# Point defects in crystals that contain aluminium, calculated substitution energy, change in volume per atom and distance to the site's neighbours

Calculations with MACE-MPA-0 in MACE 0.3.16 were performed for 8 point defects in crystals that contain aluminium, and the resulting substitution energy, change in volume per atom and distance to the site's neighbours are collected in the table below.

```
crystal      crystal structure                      defect  substitution energy (eV)  change in volume (%)  mean distance to neighbours (Å)
AlInSbN                    R3m   O-doped, cell of 28 atoms                     -2.92                  1.32                           1.7773
Ta3AlC2               P6_3/mmc   N-doped, cell of 48 atoms                     -0.40                 -0.06                           2.1978
Al5Mo                   P6_322  Pb-doped, cell of 36 atoms                      2.36                  1.97                           2.8742
Al3NiCu                   P3m1  Pd-doped, cell of 45 atoms                     -0.22                  1.03                           2.6276
AlGa2N3                   Immm  Zr-doped, cell of 30 atoms                     -2.17                  3.14                           2.1957
Al5NiCu2Ag2                 Cm  Zn-doped, cell of 30 atoms                      0.23                 -0.06                           2.6295
AlAgHg2S4                I-42m  In-doped, cell of 32 atoms                     -0.57                  0.13                           2.5341
AlCuTe2                   R-3m  Cd-doped, cell of 28 atoms                     -0.32                  2.47                           2.9657
```

Within this table, the change in volume per atom gives no clear indication of the substitution energy.